### Computed values of volume per atom, maximum zone-centre phonon frequency without LO shift and band gap for crystals of space group Cm

I used the unnamed code with r2SCAN to calculate the volume per atom, maximum zone-centre phonon frequency without LO shift and band gap of 7 crystals of space group Cm. The table collects the results. The mean atomic mass in the table is not a calculated result. It follows from the formula.

```
crystal,volume per atom (Å³),"max. phonon at Γ, no LO shift (cm⁻¹)",mean atomic mass (u),band gap (eV)
CdAu2PbTeS3,27.2,269.1,117.2,0.00
AlGa3Bi2As2,27.1,346.9,100.5,0.00
ZnGaAuSe3,23.9,264.2,94.8,0.00
ZnCd3HgS5,24.2,307.9,76.3,1.19
Ga6SbAsP4,21.9,377.4,61.6,1.18
AlInBP3,18.7,677.7,40.9,0.87
ScAlO3,10.7,812.6,24.0,3.58
```

Crystals with a higher mean atomic mass mostly have a smaller band gap. The tendency does not hold for ZnCd3HgS5 and AlInBP3. The mean atomic mass of ZnCd3HgS5 is higher (76.3 u against 40.9 u), but its band gap (1.19 eV) is larger than that of AlInBP3 (0.87 eV).